We report here the effective electron mass, estimated Vickers hardness, Debye temperature and Poisson's ratio of 8 crystals that contain phosphorus, each calculated with PBE in VASP 6.6.1.

```
crystal       structure  electron mass (mₑ)  estimated Vickers hardness (GPa)  elastic Debye temperature (K)  Poisson's ratio
AlBP2              P3m1               0.288                             10.78                            687             0.22
AlGa4P5           I-4m2               0.365                              7.61                            444             0.23
Al4SbAs2P         P-42m               0.168                              5.72                            375             0.26
Ga2InP3            Imm2               0.078                              6.47                            371             0.24
Al4Ga2SbAs4P       C222               0.100                              5.85                            355             0.25
Ga3As2P            P3m1               0.038                              6.62                            354             0.23
Al3InSbAs2P        Pmm2               0.097                              5.18                            328             0.26
AlIn2AsP2          P3m1               0.056                              5.09                            316             0.27
```

AlGa4P5 shows the largest effective electron mass in the set, 0.365 mₑ, and Ga3As2P the smallest, 0.038 mₑ. Crystals with a higher Debye temperature tend to have a larger effective electron mass as well. Exceptions do occur. AlBP2 has a higher Debye temperature than AlGa4P5 (687 K against 444 K), yet its effective electron mass is smaller (0.288 mₑ against 0.365 mₑ). A mean effective electron mass of 0.092 mₑ is found for the 5 crystals that contain arsenic, and one of 0.244 mₑ for all others.